Below are 10 crystals of space group P6/mmm that contain boron. Their density and mean nearest-neighbour distance come from PBE calculations run in VASP. The column for mean atomic mass is taken from the formula alone.

```
crystal   density (g/cm³)  mean atomic mass (u)  mean nearest-neighbour distance (Å)
LuYIr6B4           14.976                   122                                 2.38
LaYRu6B4            9.002                    73                                 2.34
YRu3B2              8.653                    69                                 2.33
HfB2               11.140                    67                                 2.05
ZrCr3B2             6.485                    45                                 2.29
ZrB2                6.070                    38                                 2.07
Mg2WB6              5.913                    33                                 1.98
CrMoB4              6.366                    32                                 1.95
ZrTi3B8             4.917                    27                                 1.97
TiB2                4.489                    23                                 1.96
```

The largest mean nearest-neighbour distance in the set belongs to LuYIr6B4 at 2.38 Å, the smallest to CrMoB4 at 1.95 Å. Sorting by mean nearest-neighbour distance roughly sorts by mean atomic mass as well, in the same direction. Compare ZrCr3B2 and HfB2: the mean nearest-neighbour distance is 2.29 Å for ZrCr3B2 and 2.05 Å for HfB2, while the mean atomic mass is 45 u and 67 u. So here the larger mean nearest-neighbour distance goes with the lower mean atomic mass.